### Exercise on films with (100) faces: surface energy, work function, density of states near the Fermi level and mean nearest-neighbour distance

The table below lists the surface energy, work function, density of states near the Fermi level and mean nearest-neighbour distance of 12 films with (100) faces, all calculated with PBEsol in the unnamed plane-wave code.

| crystal | crystal structure | film | surface energy (J/m²) | work function (eV) | DOS within 0.2 eV of the Fermi level (states/eV per atom) | mean nearest-neighbour distance (Å) |
|---|---|---|---|---|---|---|
| HfTa4C5(100) | C2/m | 9.1 Å | 3.958 | 4.463 | 0.4 | 2.1045 |
| VIr3(100) | I4/mmm | 7.6 Å | 3.396 | 5.087 | 1.0 | 2.5310 |
| ZrCoBC(100) | P4/nmm | 6.7 Å | 3.144 | 4.411 | 0.6 | 1.8198 |
| VNi2(100) | Immm | 7.5 Å | 2.998 | 4.521 | 1.1 | 2.3836 |
| ZrNi2Si2(100) | I4/mmm | 7.5 Å | 2.531 | 4.644 | 0.9 | 2.3380 |
| V2In(100) | I4/mmm | 7.9 Å | 2.328 | 3.667 | 1.2 | 2.5217 |
| Ti2BC(100) | P2_1/m | 13.1 Å | 1.838 | 3.210 | 0.3 | 2.0020 |
| Cu5Ir(100) | C2/m | 12.5 Å | 1.787 | 5.140 | 0.6 | 2.5210 |
| NbPSe(100) | Immm | 5.1 Å | 1.424 | 4.545 | 0.7 | 2.4321 |
| Ba2CuO3(100) | Immm | 7.5 Å | 0.960 | 1.877 | 0.2 | 2.1038 |
| TiNbO4(100) | Cmmm | 9.9 Å | 0.954 | 4.776 | 0.4 | 1.9166 |
| TaNb3S8(100) | Cmmm | 8.5 Å | 0.465 | 5.233 | 0.7 | 2.3517 |

The density of states near the Fermi level is highest for V2In(100), at 1.2 states/eV per atom, and lowest for Ba2CuO3(100), at 0.2 states/eV per atom. Compare the density of states near the Fermi level with the mean nearest-neighbour distance: where one is higher, the other is usually larger too. A counterexample is found in ZrNi2Si2(100) and Cu5Ir(100): 0.9 states/eV per atom against 0.6 states/eV per atom in density of states near the Fermi level, so ZrNi2Si2(100) has the higher density of states near the Fermi level, but 2.3380 Å against 2.5210 Å in mean nearest-neighbour distance, so its mean nearest-neighbour distance is smaller. Compare also ZrCoBC(100) with Ba2CuO3(100). With 0.6 states/eV per atom against 0.2 states/eV per atom, ZrCoBC(100) has the higher density of states near the Fermi level, while its mean nearest-neighbour distance is smaller: 1.8198 Å for ZrCoBC(100) and 2.1038 Å for Ba2CuO3(100). Averaged over the 3 crystals that contain vanadium, the density of states near the Fermi level is 1.1 states/eV per atom. For the remaining crystals the average is 0.5 states/eV per atom.